## Work function and mean nearest-neighbour distance for a set of films that contain silver

Below are work function and mean nearest-neighbour distance for 18 films that contain silver. These are calculated values, obtained with PBEsol in VASP.

| crystal | crystal structure | film | work function (eV) | mean nearest-neighbour distance (Å) |
|---|---|---|---|---|
| CoAg2Sn(100) | P4/nmm | 8.2 Å | 4.513 | 2.64 |
| AgAu2Pd3(11-20) | – | 8 Å, Ag at the surface | 4.704 | 2.70 |
| AlAg5(10-10) | – | 7 Å, Al at the surface | 4.647 | 2.72 |
| CuAg3Sn2(010) | Immm | 6.3 Å | 4.353 | 2.72 |
| TiAg(100) | P4/nmm | 7.2 Å | 3.702 | 2.74 |
| Ag2Pd(100) | C2/m | 8.5 Å | 4.558 | 2.74 |
| AgPd2Sn(100) | – | 7 Å, Pd at the surface | 4.635 | 2.76 |
| Ag3Au2Pd3(0001) | – | 9 Å, Pd at the surface | 5.310 | 2.79 |
| InAgSn(11-20) | P3m1 | 6.7 Å | 4.062 | 2.80 |
| MgAgSn(001) | – | 10 Å, Sn at the surface | 3.864 | 2.81 |
| InAg3Bi2(100) | – | 7 Å, Bi at the surface | 4.195 | 2.85 |
| Ag6AuSb(111) | – | 9 Å, Sb at the surface | 4.510 | 2.85 |
| InAg6Au(111) | – | 10 Å, Au at the surface | 4.798 | 2.86 |
| Ag6AuSn(111) | – | 9 Å, Sn at the surface | 4.394 | 2.86 |
| Ag3Au(0001) | P6_3/mmc | 7.0 Å | 4.863 | 2.86 |
| In3Ag2(0001) | P-3m1 | 11.7 Å | 4.169 | 2.87 |
| AgAu2Sn(100) | – | 7 Å, Au at the surface | 4.715 | 2.89 |
| Mg3Ag(0001) | P6_3/mmc | 9.7 Å | 4.050 | 2.93 |

Of all crystals listed, Ag3Au2Pd3(0001) has the largest work function (5.310 eV) and TiAg(100) the smallest (3.702 eV). For these crystals, the mean nearest-neighbour distance and the work function appear unrelated. The mean nearest-neighbour distance is 2.79 Å for Ag3Au2Pd3(0001) and 2.80 Å for InAgSn(11-20), almost equal. The work function, however, is 5.310 eV and 4.062 eV. The mean work function is 4.756 eV for crystals that contain gold, of which there are 7. For the rest it is 4.250 eV.